Calculated effective hole mass, mean nearest-neighbour distance, effective electron mass and formation energy of crystals that contain tantalum

For 6 crystals that contain tantalum, the effective hole mass, mean nearest-neighbour distance, effective electron mass and formation energy were calculated with BLYP in SIESTA 5.4.2. The values are given below.

| crystal | structure | hole mass (mₑ) | mean nearest-neighbour distance (Å) | electron mass (mₑ) | formation energy (eV/atom) |
|---|---|---|---|---|---|
| ScTaPd2Pb2 | R3m | 0.865 | 2.7805 | 0.60 | -0.27 |
| ScTaPd2Si2 | R3m | 0.974 | 2.5967 | 1.10 | -0.55 |
| YTaO4 | P2/c | 2.101 | 2.0031 | 1.90 | -3.59 |
| Ta2O5 | Pmmn | 2.250 | 1.9305 | 0.48 | -3.08 |
| TaNbO5 | Pmc2_1 | 5.046 | 1.8797 | 0.75 | -2.94 |
| Ta2O5 | Pbam | 5.138 | 1.8822 | 0.72 | -3.04 |

The mean nearest-neighbour distance and the effective hole mass tend to move in opposite directions. Against the tendency, the effective hole mass of Ta2O5 (Pbam) is larger than that of TaNbO5 (5.138 mₑ against 5.046 mₑ), although Ta2O5 (Pbam) has the larger mean nearest-neighbour distance (1.8822 Å against 1.8797 Å). ScTaPd2Pb2 has the largest mean nearest-neighbour distance (2.7805 Å) and TaNbO5 the smallest mean nearest-neighbour distance (1.8797 Å).